# Crystals with the cubic perovskite structure compared by density and lattice parameter a

Using UPET with PET-OMat-S, we calculated the density and lattice parameter a of 12 crystals with the cubic perovskite structure. Here are the numbers. We list the mean atomic mass for reference. It is taken from the formula rather than computed.

\begin{tabular}{lrrr}
\hline
crystal & mean atomic mass (u) & density (g/cm³) & a (Å) \\
\hline
SiPbO3 & 56.66 & 8.949 & 3.7460 \\
SrCrO3 & 37.52 & 5.368 & 3.8717 \\
SrVO3 & 37.31 & 5.184 & 3.9095 \\
CaRuO3 & 37.83 & 5.233 & 3.9153 \\
LaCrO3 & 47.78 & 6.566 & 3.9238 \\
LaMnO3 & 48.37 & 6.564 & 3.9404 \\
VPbO3 & 61.23 & 8.303 & 3.9413 \\
YScO3 & 36.37 & 4.655 & 4.0181 \\
SrTaO3 & 63.31 & 7.818 & 4.0663 \\
SrNbO3 & 45.70 & 5.549 & 4.0893 \\
CaHfO3 & 53.31 & 6.420 & 4.1005 \\
CsHgF3 & 78.10 & 6.354 & 4.6731 \\
\hline
\end{tabular}

The highest density in the table belongs to SiPbO3 (8.949 g/cm³), and the lowest to YScO3 (4.655 g/cm³). As a rule of thumb for this table, the higher the density, the higher the mean atomic mass, although the trend is not strict.

One exception is SiPbO3 compared with CsHgF3: SiPbO3 has the higher density of the two (8.949 g/cm³ against 6.354 g/cm³), yet its mean atomic mass is lower (56.66 u against 78.10 u). Why is CsHgF3 less dense than SiPbO3 when its atoms are heavier? Each atom in CsHgF3 has 20.410 Å³ to itself, against 10.513 Å³ in SiPbO3, and that larger volume wins out. The series SrVO3 5.184 g/cm³, SrNbO3 5.549 g/cm³, SrTaO3 7.818 g/cm³ differs in one element only, taken further down the same group each time. The density goes up at each step. A good pair to compare is CaHfO3 and CsHgF3. Their densities are close, at 6.420 g/cm³ and 6.354 g/cm³, while their mean atomic masses are well apart, at 53.31 u and 78.10 u.